**Calculated distance to the site's neighbours and maximum atomic spin moment of point defects in crystals that contain nitrogen**

This table lists the distance to the site's neighbours and maximum atomic spin moment of 9 point defects in crystals that contain nitrogen. All values were calculated with r2SCAN+D4 in the unnamed plane-wave code.

```
crystal,crystal structure,defect,mean distance to neighbours (Å),max. spin moment of an atom (μB)
BN,wurtzite,"Cl-doped, cell of 72 atoms",1.85,0.162
CuBC4N4,P-43m,"Ga-doped, cell of 40 atoms",1.86,0.089
Al2GaInN4,Cm,"C-doped, cell of 32 atoms",2.01,0.330
SiN2,Pa-3,"Cl-doped, cell of 48 atoms",2.09,0.268
Li4HN,I4_1/a,"C-doped, cell of 60 atoms",2.13,0.483
AlN,wurtzite,"Cd-doped, cell of 72 atoms",2.15,0.166
ZnSiN2,Pna2_1,"Ag-doped, cell of 32 atoms",2.21,0.266
InN,wurtzite,"Na-doped, cell of 48 atoms",2.33,0.367
GaN,zinc blende,"Cl-doped, cell of 32 atoms",2.46,0.000
```

For Cl-doped GaN the distance to the site's neighbours is 2.46 Å. No crystal in the table goes above that. For Cl-doped BN it is 1.85 Å, and none goes below. In this table, knowing the maximum atomic spin moment of a crystal tells you little about its distance to the site's neighbours. The two are not clearly linked.